### Volume per atom, density of states near the Fermi level and density of crystals that contain boron

For 11 crystals that contain boron, the table gives the volume per atom, density of states near the Fermi level and density as calculated with r2SCAN in VASP 6.6.1. The mean atomic mass is not a result of the calculations. It follows directly from the formula.

| crystal | structure | volume per atom (Å³) | mean atomic mass (u) | DOS within 0.2 eV of the Fermi level (states/eV per atom) | density (g/cm³) |
|---|---|---|---|---|---|
| TiB | Pnma | 10.627 | 29.34 | 0.459 | 4.585 |
| NbVB | P3m1 | 13.074 | 51.55 | 0.688 | 6.548 |
| HfB2 | P6/mmm | 9.857 | 66.70 | 0.097 | 11.237 |
| ScNi3B2 | P6/mmm | 10.321 | 40.44 | 0.602 | 6.507 |
| Cr4BC | I422 | 8.993 | 38.47 | 0.772 | 7.103 |
| YPt3B | R-3m | 16.101 | 136.99 | 0.433 | 14.129 |
| B3SbN4 | P-43m | 8.446 | 26.28 | 0.357 | 5.166 |
| AgB | P6_3/mmc | 12.905 | 59.34 | 0.215 | 7.635 |
| Ga2B2Sb3As | Pm | 22.184 | 75.16 | 0.084 | 5.626 |
| AlInFe4B4 | Cmmm | 9.738 | 40.84 | 0.170 | 6.965 |
| BaPt2B2 | I4/mmm | 17.756 | 109.82 | 0.269 | 10.271 |

In most cases, a crystal with a higher mean atomic mass also has a higher density. Ga2B2Sb3As goes against this tendency. Its mean atomic mass is higher than that of Cr4BC (75.16 u against 38.47 u), yet its density, 5.626 g/cm³, is lower than the 7.103 g/cm³ of Cr4BC. In this pair the less dense crystal is Ga2B2Sb3As, despite its heavier atoms. Each atom takes up more room (22.184 Å³ against 8.993 Å³ for Cr4BC), and because density is mean atomic mass divided by volume per atom, that explains the result.